Formation energy and density of crystals that contain zinc

We calculated the formation energy and density of 9 crystals that contain zinc with r2SCAN, running the calculations in GPAW. The table gathers the results.

| crystal | structure | formation energy (eV/atom) | density (g/cm³) |
|---|---|---|---|
| Ca2ZnO3 | P-6m2 | −2.48 | 3.607 |
| CaZn3O4 | I-42m | −1.94 | 4.814 |
| MgZnSeS | P4/mmm | −1.08 | 4.550 |
| MgZn2Se3 | Imm2 | −1.05 | 4.557 |
| TiZnIr2 | Heusler | −0.79 | 14.654 |
| ZnIn2Se4 | spinel | −0.72 | 5.844 |
| ZnSnS2 | P4/mmm | −0.42 | 5.079 |
| ZnHg3TeSe2S | Amm2 | −0.34 | 7.207 |
| Zn2SiSnBi4 | I-4 | 0.12 | 7.109 |

In this table, formation energy and density tend to move in the same direction, with a higher formation energy in most cases pairing with a higher density. ZnSnS2 and TiZnIr2 run against this tendency. ZnSnS2 has the higher formation energy of the two (−0.42 eV/atom and −0.79 eV/atom), while its density is lower (5.079 g/cm³ and 14.654 g/cm³). Start by finding the ends of the range. TiZnIr2 has the highest density in the table, 14.654 g/cm³, and Ca2ZnO3 has the lowest density, 3.607 g/cm³.